### Values of Poisson's ratio, bulk modulus, Young's modulus and volume per atom in crystals that contain tungsten

The table lists the Poisson's ratio, bulk modulus, Young's modulus and volume per atom of 12 crystals that contain tungsten, calculated with PET-OMat-S in UPET 0.3.1.

\begin{tabular}{lrrrr}
\hline
crystal & Poisson's ratio & bulk modulus (GPa) & Young's modulus (GPa) & volume per atom (Å³) \\
\hline
W2SO9 (Cmmm) & 0.196 & 159.5 & 290.73 & 13.650 \\
TaWSi3Ge (Amm2) & 0.199 & 183.7 & 332.26 & 14.614 \\
V4WCN4 (P3m1) & 0.231 & 335.1 & 540.30 & 9.119 \\
TiAlWC (P6\_3mc) & 0.232 & 173.0 & 277.86 & 13.496 \\
WMoAs2P2 (Cm) & 0.234 & 156.2 & 249.23 & 15.972 \\
Ta4Cr3WN8 (P-6m2) & 0.250 & 273.9 & 410.49 & 9.990 \\
CrW4MoN6 (P1) & 0.329 & 346.6 & 356.11 & 10.041 \\
NiW (P4/mmm) & 0.335 & 241.9 & 239.14 & 13.369 \\
Fe7Ni2W (Amm2) & 0.337 & 171.0 & 167.44 & 11.816 \\
Ta2WMo2 (Fmmm) & 0.346 & 233.1 & 214.65 & 16.778 \\
FeW3 (Fm-3m) & 0.349 & 241.2 & 217.89 & 14.805 \\
TiNbW2Si4 (Pmm2) & 0.380 & 167.6 & 120.24 & 15.313 \\
\hline
\end{tabular}

TiNbW2Si4 shows the highest Poisson's ratio in the table (0.380), while W2SO9 shows the lowest Poisson's ratio (0.196). A higher Poisson's ratio tends to go with a lower Young's modulus, although not in every case. Take Ta4Cr3WN8 and W2SO9. The Poisson's ratio of Ta4Cr3WN8 is higher, 0.250 against 0.196, but its Young's modulus, 410.49 GPa, is higher than that of W2SO9, 290.73 GPa.